## Mean nearest-neighbour distance and elastic constant C11 for a set of crystals that contain nickel

The values in the table below are the mean nearest-neighbour distance and elastic constant C11 of 9 crystals that contain nickel, calculated with r2SCAN using VASP. Unlike the other columns, the mean atomic mass was not calculated but simply taken from the formula.

```
crystal	mean nearest-neighbour distance (Å)	mean atomic mass (u)	C11 (GPa)
Ni3Ru (Cu3Au type)	2.5172	69.29	333.1
NiSi (P2_13)	2.3342	43.39	233.3
NiRuSi (half-Heusler)	2.3691	62.62	223.3
Al3Ni4Sn (Im-3m)	2.5444	54.30	219.0
SrNi2O6 (P-31m)	1.9056	33.44	188.4
ScNiBi (half-Heusler)	2.6917	104.21	186.8
NiAu3 (Cu3Au type)	2.8175	162.40	183.1
NiTe2 (Pa-3)	2.6380	104.63	132.7
Cd3Ni (Cu3Au type)	2.9207	98.98	113.3
```

No crystal in the table has an elastic constant C11 above that of Ni3Ru, which is 333.1 GPa, or below that of Cd3Ni, which is 113.3 GPa. The mean nearest-neighbour distance tends to move opposite to the elastic constant C11, in the sense that crystals whose elastic constant C11 is higher mostly have a smaller mean nearest-neighbour distance. Not every pair fits, though. Ni3Ru has an elastic constant C11 of 333.1 GPa and SrNi2O6 one of 188.4 GPa, so Ni3Ru is the one with the higher elastic constant C11, and still its mean nearest-neighbour distance of 2.5172 Å is larger than the 1.9056 Å of SrNi2O6.